# Calculated maximum gap near the Fermi level and defect formation energy of rubidium vacancies

Here we look at 10 rubidium vacancies. For each of them the table gives the maximum gap near the Fermi level and defect formation energy, calculated with PBE in VASP.

| crystal | crystal structure | defect | max. gap near the Fermi level (eV) | defect formation energy (eV) |
|---|---|---|---|---|
| Rb2SnO2 | P2_12_12_1 | Rb vacancy (4-fold site), cell of 39 atoms | 2.311 | 2.200 |
| RbFeTe2 | C2/c | Rb vacancy, cell of 31 atoms | 0.234 | 2.248 |
| CsRbZrCl6 | F-43m | Rb vacancy, cell of 35 atoms | 3.671 | 5.236 |
| CsRbGa2S4 | C2 | Rb vacancy, cell of 31 atoms | 3.057 | 3.455 |
| RbLuSe2 | R-3m | Rb vacancy, cell of 27 atoms | 2.169 | 2.521 |
| RbMgF3 | cubic perovskite | Rb vacancy, cell of 34 atoms | 6.960 | 6.273 |
| RbKSn2O3 | R-3m | Rb vacancy, cell of 27 atoms | 1.454 | 2.444 |
| RbAu3O2 | P-3m1 | Rb vacancy, cell of 35 atoms | 1.803 | 2.837 |
| Rb2SnF6 | P-3 | Rb vacancy, cell of 26 atoms | 5.389 | 6.922 |
| CsRbTeBr6 | F-43m | Rb vacancy, cell of 35 atoms | 2.058 | 4.312 |

There is a tendency in the table for the defect formation energy to be higher where the maximum gap near the Fermi level is larger. An exception is the Rb vacancy in Rb2SnO2. Its maximum gap near the Fermi level (2.311 eV) is larger than that of the Rb vacancy in RbAu3O2 (1.803 eV), while its defect formation energy (2.200 eV) is lower than that of the Rb vacancy in RbAu3O2 (2.837 eV). The defect formation energy of the Rb vacancy in Rb2SnF6, 6.922 eV, is the highest in the table, while that of the Rb vacancy in Rb2SnO2, 2.200 eV, is the lowest. On average, the defect formation energy is 2.494 eV for the 3 crystals that contain oxygen and 4.424 eV for the rest.

The defects are neutral, and their energies refer to atoms exchanged with the pure elements.